Volumes per atom across crystals of space group I-42m

The table below lists the volumes per atom of 13 crystals of space group I-42m, calculated with r2SCAN in VASP. Keep in mind that the mean atomic mass is taken from the formula and is not an output of the calculations.

| crystal | volume per atom (Å³) | mean atomic mass (u) |
|---|---|---|
| BeCu2SiS4 | 16.6 | 37 |
| Ga4P3N | 17.6 | 48 |
| Co3SbS4 | 17.4 | 53 |
| Ga4AsP3 | 20.8 | 56 |
| Ga4As3P | 22.1 | 67 |
| Ga3InAs4 | 24.1 | 78 |
| Ga4SbAs3 | 24.2 | 78 |
| Cu2ZnSnSe4 | 23.1 | 78 |
| Al3InSb4 | 30.8 | 85 |
| B4Bi3P | 17.9 | 88 |
| In4BiP3 | 28.5 | 95 |
| Cd3HgTe4 | 35.3 | 131 |
| BeHg3Te4 | 31.7 | 140 |

Sorting the table by volume per atom shows the mean atomic mass mostly increasing along with it. The rule does not hold for every pair. Although Ga3InAs4 has the larger volume per atom (24.1 Å³, compared with 17.9 Å³ for B4Bi3P), its mean atomic mass of 78 u is lower than the 88 u of B4Bi3P. BeCu2SiS4 and Cd3HgTe4 mark the lower and upper limits of the volume per atom, with 16.6 Å³ and 35.3 Å³ respectively.